This table gives the maximum zone-centre phonon frequency without LO shift, lattice parameter b, minimum optical phonon frequency and lattice parameter a of 6 crystals of space group P2 that contain oxygen. The figures were calculated, using SevenNet-l3i5+D3(BJ) within SevenNet.

```
crystal    max. phonon at Γ, no LO shift (cm⁻¹)   b (Å)  min. optical phonon at Γ (cm⁻¹)  a (Å)
LaYTa2O8                                    785  5.6019                            105.7  5.224
LaScTa2O8                                   792  5.7260                             52.9  5.107
YScTa2O8                                    805  5.6972                             95.9  4.983
ScTa2AlO8                                   821  5.6082                            103.6  4.670
SnSiO4                                     1028  5.1667                             62.4  5.789
TiSiO4                                     1067  5.2266                             30.8  5.750
```

The lattice parameter b ranges from 5.1667 Å for SnSiO4 up to 5.7260 Å for LaScTa2O8. The lattice parameter b and the lattice parameter a tend to move in opposite directions: a larger lattice parameter b mostly goes with a smaller lattice parameter a.

One case running against this is LaScTa2O8, whose lattice parameter b (5.7260 Å) exceeds that of ScTa2AlO8 (5.6082 Å) while its lattice parameter a (5.107 Å) is larger than that of ScTa2AlO8 (4.670 Å). Averaged over the 3 crystals that contain scandium, the lattice parameter b is 5.6771 Å. For the remaining crystals it is 5.3317 Å.